### Results for point defects in crystals that contain selenium: change in volume per atom, maximum atomic spin moment, distance to the site's neighbours and maximum gap near the Fermi level

Calculated change in volume per atom, maximum atomic spin moment, distance to the site's neighbours and maximum gap near the Fermi level for 8 point defects in crystals that contain selenium are given in the table. The calculations used r2SCAN as implemented in VASP 6.6.1.

| crystal | crystal structure | defect | change in volume (%) | max. spin moment of an atom (μB) | mean distance to neighbours (Å) | max. gap near the Fermi level (eV) |
|---|---|---|---|---|---|---|
| MgSe | zinc blende | 12.5% I | 4.5 | 0.03 | 3.10 | 1.855 |
| YHSe | P-6m2 | Sb-doped, cell of 24 atoms | 2.5 | 0.26 | 3.02 | 1.930 |
| MgScSe2I | I-4m2 | Zr-doped, cell of 25 atoms | 0.6 | 0.59 | 2.60 | 1.759 |
| SnSeS | C2 | Al-doped, cell of 24 atoms | −2.9 | 0.15 | 2.55 | 0.658 |
| CdSe | zinc blende | Cu-doped, cell of 32 atoms | −2.2 | 0.28 | 2.43 | 0.790 |
| NbCu3Se4 | P-43m | Re-doped, cell of 32 atoms | 0.0 | 1.25 | 2.40 | 0.587 |
| Zn2SeS | P3m1 | Fe-doped, cell of 32 atoms | 0.0 | 3.45 | 2.38 | 0.985 |
| MnSe2O6 | P2_1/c | 12.5% Sb | 0.3 | 2.83 | 1.94 | 0.959 |

There is a general tendency for the maximum atomic spin moment to be smaller in crystals whose distance to the site's neighbours is larger, with some departures. Compare Sb-doped YHSe with Al-doped SnSeS. The distance to the site's neighbours is 3.02 Å for Sb-doped YHSe and 2.55 Å for Al-doped SnSeS, so it is larger for Sb-doped YHSe, yet the maximum atomic spin moment of Sb-doped YHSe, 0.26 μB, is larger than the 0.15 μB of Al-doped SnSeS. For Re-doped NbCu3Se4 the distance to the site's neighbours is 2.40 Å, and for Fe-doped Zn2SeS it is 2.38 Å, so the two are close. Their maximum atomic spin moments, however, are 1.25 μB and 3.45 μB.